I calculated the effective electron mass, effective hole mass and band gap of 6 crystals that contain oxygen with PBE, using CP2K, and the table lists the results. Before these calculations I relaxed the crystal structures with a different method, LDA. The mean atomic mass in the table is not a result of the calculations. It follows directly from the formula.

\begin{tabular}{lrrrr}
\hline
crystal & electron mass (mₑ) & hole mass (mₑ) & band gap (eV) & mean atomic mass (u) \\
\hline
Zn2GeSnO6 (R3) & 0.22 & 2.207 & 1.96 & 41.8 \\
La2ScAlO6 (P4/mmm) & 0.45 & 0.753 & 2.80 & 44.6 \\
ZrTiGe2O6 (P4mm) & 0.43 & 0.625 & 1.42 & 38.0 \\
V2MnInO8 (C2/m) & 6.90 & 1.631 & 0.36 & 33.3 \\
In2Cd3GeO8 (Cm) & 0.15 & 3.709 & 0.38 & 54.8 \\
ScZnAlO4 (R3m) & 0.43 & 1.720 & 3.42 & 28.8 \\
\hline
\end{tabular}

Where one crystal has a larger effective electron mass than another, its effective hole mass is usually smaller. V2MnInO8 has a larger effective electron mass than ZrTiGe2O6 (6.90 mₑ against 0.43 mₑ), yet its effective hole mass is larger: 1.631 mₑ against 0.625 mₑ.